Films with (001) faces: minimum direct gap, ionisation energy, mean nearest-neighbour distance and electron affinity

The following table holds calculated minimum direct gap, ionisation energy, mean nearest-neighbour distance and electron affinity for 12 films with (001) faces. GPAW was used with PBEsol for all of them.

```
crystal,crystal structure,film,minimum direct gap (eV),ionisation energy (eV),mean nearest-neighbour distance (Å),electron affinity (eV)
SrF2(001),Pnma,7.4 Å,6.409,7.5,2.386,1.149
BaCl2(001),Pnma,9.4 Å,5.290,6.8,3.025,1.582
LaTaO4(001),P2_1/c,11.5 Å,3.885,5.7,1.990,1.852
HfO2(001),–,"8 Å, Hf at the surface",3.224,5.2,1.999,2.064
CsAgCl2(001),Cmcm,5.5 Å,2.859,5.4,2.729,2.584
Na4ZnCdS4(001),I222,21.8 Å,2.107,4.8,2.539,2.739
Sr2PbSe3(001),–,"9 Å, Sr at the surface",1.171,4.1,3.041,2.961
Na3PS4(001),I-43m,10.4 Å,2.475,5.7,2.345,3.275
PbS(001),rock salt,14.8 Å,0.629,4.3,2.818,3.643
MgHfTiO5(001),C2/m,10.1 Å,2.112,5.7,1.923,3.835
NbInO4(001),P2/c,7.7 Å,2.708,6.6,1.920,3.970
LuVO4(001),I4_1/a,11.0 Å,2.497,7.4,1.806,4.894
```

The electron affinity ranges from 1.149 eV for SrF2(001) to 4.894 eV for LuVO4(001). Crystals with a larger minimum direct gap mostly have a smaller electron affinity. Compare NbInO4(001) with Na4ZnCdS4(001). NbInO4(001) has a minimum direct gap of 2.708 eV, Na4ZnCdS4(001) one of 2.107 eV. Still, NbInO4(001) has a larger electron affinity, with 3.970 eV against 2.739 eV. The minimum direct gap of Na3PS4(001) is 2.475 eV, close to the 2.497 eV of LuVO4(001). Yet the electron affinity of Na3PS4(001) is 3.275 eV, while that of LuVO4(001) is 4.894 eV.